### Mean nearest-neighbour distance and density of crystals of three elements

Listed are 18 crystals of three elements and their mean nearest-neighbour distance and density. The calculations used MACE-MPA-0 and were carried out in MACE. The mean atomic mass is taken from the formula of each crystal. It is not a result of the calculations.

```
crystal,structure,mean nearest-neighbour distance (Å),density (g/cm³),mean atomic mass (u)
HfFe2C,Heusler,2.450,11.085,75.5
Ta2Nb3N5,Immm,2.189,10.649,71.1
HfMo3N4,P4/mmm,2.137,9.883,65.3
RhIrO4,Pmn2_1,1.969,9.019,59.9
SrPtSb3,I4mm,2.834,7.733,129.6
Cd2Pb3Se5,C2/m,2.874,7.469,124.1
AlIn3N4,Pmmm,2.216,7.453,53.4
NdNiO3,cubic perovskite,2.079,7.360,50.2
PbTiO3,I4/m,1.935,6.532,60.6
BaSbO3,C2/m,2.215,6.390,61.4
SmAsO4,I4_1/a,1.844,6.276,48.2
TaSi3C4,P-43m,1.938,5.686,39.2
CdAl2O4,Pnma,1.846,5.045,32.9
Cr2CoO4,spinel,1.994,5.018,32.4
Li9Sb2As,Immm,2.701,3.176,31.7
Li7NbO6,R3,1.949,2.939,17.0
Ti2GeO6,C2,1.787,2.683,29.4
K2Si4O9,P-1,1.760,2.200,22.3
```

In most pairs of crystals, the one with the higher mean atomic mass also has the larger mean nearest-neighbour distance. PbTiO3 and Li9Sb2As go against this. Although PbTiO3 has the higher mean atomic mass of the two (60.6 u and 31.7 u), its mean nearest-neighbour distance of 1.935 Å is smaller than the 2.701 Å of Li9Sb2As. The tendency also fails for SmAsO4 and Li7NbO6. With 48.2 u against 17.0 u, SmAsO4 has the higher mean atomic mass, but its mean nearest-neighbour distance is smaller: 1.844 Å compared with 1.949 Å for Li7NbO6.